## Calculated mean nearest-neighbour distance and net spin moment per atom of crystals of space group Fmm2

Calculations with PBE, carried out in the unnamed code, give the mean nearest-neighbour distance and net spin moment per atom of the 10 crystals of space group Fmm2 listed below. No calculation is needed for the mean atomic mass, which is given by the formula.

```
crystal        mean nearest-neighbour distance (Å)  mean atomic mass (u)  net moment per atom (μB)
MnFeNi                                      2.4688                    56                       0.0
V4Co2Ni2Si3Ge                               2.3402                    50                       0.1
V4Co2Ni2SiGe3                               2.3577                    57                       0.1
NiPdRu                                      2.5311                    89                       0.3
NiAgRu                                      2.5382                    89                       0.5
CoNi2Cu3Rh2                                 2.5524                    72                       0.5
CoNiCu                                      2.4265                    60                       0.7
Cr2Fe2Ni                                    2.4430                    55                       0.9
FeCo3B2                                     2.1286                    42                       0.9
Fe3CoB2                                     2.1356                    41                       1.1
```

A tendency can be seen for the mean nearest-neighbour distance to be larger in crystals whose mean atomic mass is higher. V4Co2Ni2SiGe3 and Cr2Fe2Ni run against this tendency: the mean atomic mass of V4Co2Ni2SiGe3 is higher (57 u against 55 u), yet its mean nearest-neighbour distance is smaller (2.3577 Å against 2.4430 Å). CoNi2Cu3Rh2 has the largest mean nearest-neighbour distance in the table, 2.5524 Å, and FeCo3B2 the smallest mean nearest-neighbour distance, 2.1286 Å.